Calculated densities of states near the Fermi level for crystals of space group Pm

For 10 crystals of space group Pm, densities of states near the Fermi level were calculated with r2SCAN in VASP, and the table gives the results. The structures used here had been relaxed with PBEsol. The mean atomic masses are fixed by the formulas and were not calculated.

\begin{tabular}{lrr}
\hline
crystal & mean atomic mass (u) & DOS within 0.2 eV of the Fermi level (states/eV per atom) \\
\hline
Ru4Si3Ge & 70.15 & 0.64 \\
Co2NiPtB4 & 51.86 & 0.48 \\
NaHfAl4 & 51.57 & 0.45 \\
Ni2IrRuSi4 & 65.38 & 0.33 \\
Ni4Si3Ge & 48.96 & 0.26 \\
Ni3PdSi2Ge2 & 60.49 & 0.26 \\
Pd4SiGe3 & 83.96 & 0.23 \\
PdPt3SiGe3 & 117.20 & 0.23 \\
Pt3IrSi3Ge & 116.79 & 0.22 \\
NbCrB7C & 23.26 & 0.12 \\
\hline
\end{tabular}

Ru4Si3Ge has the highest density of states near the Fermi level in the table, 0.64 states/eV per atom. The lowest belongs to NbCrB7C, with 0.12 states/eV per atom. Knowing the mean atomic mass of a crystal here says little about its density of states near the Fermi level.